Below are 11 sulfur interstitials. The defect formation energy and maximum shift of a host atom shown for them are PET-MAD-S 1.6+D3(BJ) results from UPET.

<table>
<tr><th>crystal</th><th>crystal structure</th><th>defect</th><th>defect formation energy (eV)</th><th>max. shift of a host atom (Å)</th></tr>
<tr><td>W2Se3S</td><td>P3m1</td><td>S interstitial, cell of 25 atoms</td><td>1.873</td><td>1.33</td></tr>
<tr><td>ZnS</td><td>R3m</td><td>S interstitial, cell of 31 atoms</td><td>4.408</td><td>1.28</td></tr>
<tr><td>Cd4Hg2Se5S</td><td>Cm</td><td>S interstitial, cell of 37 atoms</td><td>1.139</td><td>1.25</td></tr>
<tr><td>GaS</td><td>R-3m</td><td>S interstitial, cell of 29 atoms</td><td>2.000</td><td>1.21</td></tr>
<tr><td>Ga8Te2Se5S</td><td>Pm</td><td>S interstitial, cell of 33 atoms</td><td>1.269</td><td>1.15</td></tr>
<tr><td>Sn2SeS3</td><td>P3m1</td><td>S interstitial, cell of 37 atoms</td><td>1.216</td><td>1.11</td></tr>
<tr><td>ZnCdSeS</td><td>P3m1</td><td>S interstitial, cell of 37 atoms</td><td>0.816</td><td>1.07</td></tr>
<tr><td>HfSeS</td><td>P3m1</td><td>S interstitial, cell of 46 atoms</td><td>1.010</td><td>1.06</td></tr>
<tr><td>Zn4TeSe2S</td><td>P3m1</td><td>S interstitial, cell of 33 atoms</td><td>1.335</td><td>1.05</td></tr>
<tr><td>Sb4Se3S3</td><td>Pm</td><td>S interstitial, cell of 41 atoms</td><td>0.669</td><td>0.93</td></tr>
<tr><td>Sb6Te4Se4S</td><td>Cm</td><td>S interstitial, cell of 31 atoms</td><td>0.936</td><td>0.84</td></tr>
</table>

In the table, the S interstitial in W2Se3S has the largest maximum shift of a host atom. That value is 1.33 Å. At the other end sits the S interstitial in Sb6Te4Se4S, with 0.84 Å. Now compare the maximum shift of a host atom with the defect formation energy. Crystals whose maximum shift of a host atom is larger mostly have a higher defect formation energy too. This is a tendency, not a strict rule.

Not every pair follows this. For the S interstitial in Cd4Hg2Se5S, the maximum shift of a host atom is 1.25 Å, above the 1.05 Å of the S interstitial in Zn4TeSe2S. But the defect formation energy of the S interstitial in Cd4Hg2Se5S is 1.139 eV, which is lower than the 1.335 eV of the S interstitial in Zn4TeSe2S. 3 of the crystals contain tellurium. Their average maximum shift of a host atom comes to 1.01 Å. The other crystals average 1.16 Å.